The table lists the volume per atom and density of 13 crystals of space group P6_3mc. All values were calculated with PBE in VASP 6.6.1.

| crystal | volume per atom (Å³) | density (g/cm³) |
|---|---|---|
| ZrHfVRe3 | 17.15 | 14.2 |
| LuPdGe | 19.26 | 10.2 |
| AuGeN | 16.32 | 9.6 |
| HfSiC2 | 13.29 | 7.2 |
| CdO | 17.12 | 6.2 |
| GaInBiI | 37.89 | 5.7 |
| CaIn2SbP | 29.21 | 4.8 |
| ZrSiC2 | 13.50 | 4.4 |
| NaGaBiI | 45.25 | 3.9 |
| TiSiC2 | 11.83 | 3.5 |
| K6ZnTe4 | 40.24 | 3.0 |
| Al3GaP4 | 20.87 | 2.7 |
| H4NF | 10.29 | 1.0 |

The volume per atom is largest for NaGaBiI (45.25 Å³) and smallest for H4NF (10.29 Å³). The volume per atom varies without a clear pattern as the density changes. The density follows from two numbers: mean atomic mass and volume per atom. Take their ratio. With u and Å³, multiply by 1.6605 for g/cm³. Consider TiSiC2 11.83 Å³, ZrSiC2 13.50 Å³, HfSiC2 13.29 Å³. One element goes down a group from each crystal to the next. The volume per atom does not change in one direction. Mean volume per atom of the 3 crystals that contain gallium: 34.67 Å³. Mean volume per atom of the others: 18.82 Å³. Not every crystal in this list may be possible to make. The calculations do not decide this. Some exist only on paper.